### Computed maximum zone-centre phonon frequency without LO shift, minimum optical phonon frequency, minimum direct gap and formation energy of crystals that contain zirconium

The table lists maximum zone-centre phonon frequency without LO shift, minimum optical phonon frequency, minimum direct gap and formation energy for 8 crystals that contain zirconium, all calculated with PBE in VASP.

```
crystal	structure	max. phonon at Γ, no LO shift (cm⁻¹)	min. optical phonon at Γ (cm⁻¹)	minimum direct gap (eV)	formation energy (eV/atom)
ZrHfO4	I-4m2	617.1	126.9	4.3	-3.5135
ZrO2	Pca2_1	697.7	116.4	4.0	-3.4355
SrZrO3	I4/mcm	775.7	-88.1	3.7	-3.3100
Sr2ZrSnO6	P4/mbm	765.6	-76.9	2.7	-2.7703
Li2ZrMoO6	R3	837.2	146.0	2.7	-2.4843
Zr3N4	I-43d	749.0	83.2	1.7	-1.3858
Zr3HfSe8	P-4m2	225.8	-51.5	0.4	-1.0679
Zr4Co4Sb3As	P-43m	256.4	98.3	1.3	-0.7718
```

Sorting by minimum direct gap roughly reverses the order by formation energy, with a larger minimum direct gap usually meaning a lower formation energy. Not every pair follows the tendency. The minimum direct gap of Zr4Co4Sb3As is larger than that of Zr3HfSe8 (1.3 eV versus 0.4 eV), while its formation energy of -0.7718 eV/atom is higher than the -1.0679 eV/atom of Zr3HfSe8.

In this table, a minus sign on a phonon frequency means that the frequency is imaginary, and with such a mode the structure cannot be stable in its present form.